## Values of surface energy and density of states near the Fermi level for a set of films with (100) faces

All values in the table come from PBE calculations in Quantum ESPRESSO, and they cover the surface energy and density of states near the Fermi level of 9 films with (100) faces.

\begin{tabular}{lrrrr}
\hline
crystal & crystal structure & film & surface energy (J/m²) & DOS within 0.2 eV of the Fermi level (states/eV per atom) \\
\hline
TiCo2MoSi2(100) & Pmn2\_1 & 5.4 Å & 2.9 & 1.2 \\
W2Mo(100) & C2/m & 14.3 Å & 3.6 & 0.8 \\
TiNb3N4(100) & Imm2 & 4.4 Å & 2.7 & 0.8 \\
Hf2AlNi2(100) & P4/mbm & 7.0 Å & 2.1 & 0.8 \\
CoNiSi4(100) & P4/nmm & 5.7 Å & 1.5 & 0.5 \\
Pd2PbAs2(100) & P4/nmm & 6.6 Å & 0.5 & 0.5 \\
HfWO4(100) & I-4m2 & 6.0 Å & 1.0 & 0.4 \\
ScBN2(100) & C2/m & 10.1 Å & 1.5 & 0.2 \\
AlCuH4(100) & Cmmm & 11.8 Å & 0.8 & 0.1 \\
\hline
\end{tabular}

Crystals with a higher surface energy mostly have a higher density of states near the Fermi level as well, though not in every case. Against this, ScBN2(100) has a higher surface energy than Pd2PbAs2(100) (1.5 J/m² against 0.5 J/m²), while its density of states near the Fermi level is lower: 0.2 states/eV per atom against 0.5 states/eV per atom.